I ran MACE-MPA-0+D3(BJ) calculations in MACE 0.3.16 for 10 crystals that contain aluminium, and the table collects the resulting Poisson's ratio, density, Debye temperature and estimated Vickers hardness.

| crystal | Poisson's ratio | density (g/cm³) | elastic Debye temperature (K) | estimated Vickers hardness (GPa) |
|---|---|---|---|---|
| AlGaIn2Sb3As (Pm) | 0.321 | 5.3 | 213.9 | 3 |
| AlGa3In2Sb5As (Cm) | 0.305 | 5.4 | 225.6 | 4 |
| AlSb (zinc blende) | 0.319 | 4.3 | 265.1 | 4 |
| AlGa5Sb6 (C222) | 0.299 | 5.3 | 238.9 | 4 |
| AlGa3In2Sb2As4 (Cm) | 0.306 | 5.3 | 249.7 | 4 |
| AlGa2InSbP3 (Pm) | 0.322 | 4.4 | 299.6 | 4 |
| AlGa5SbAs5 (P2) | 0.296 | 5.1 | 292.8 | 5 |
| AlAs (zinc blende) | 0.329 | 3.7 | 362.7 | 5 |
| Al4As3P (P-43m) | 0.323 | 3.4 | 393.2 | 6 |
| Al2GaB2As5 (Imm2) | 0.311 | 4.6 | 365.6 | 6 |

As a rule of thumb, the Debye temperature and the density pull in opposite directions here: where the Debye temperature is higher, the density tends to be lower. The tendency does not hold for Al2GaB2As5 compared with AlSb. Although the Debye temperature of Al2GaB2As5 is higher (365.6 K against 265.1 K), its density, 4.6 g/cm³, is higher than the 4.3 g/cm³ of AlSb.

On average, the density is 5.1 g/cm³ for the 7 crystals that contain gallium and 3.8 g/cm³ for the rest. If I sort the table by density, AlGa3In2Sb5As comes out on top at 5.4 g/cm³ and Al4As3P at the bottom at 3.4 g/cm³.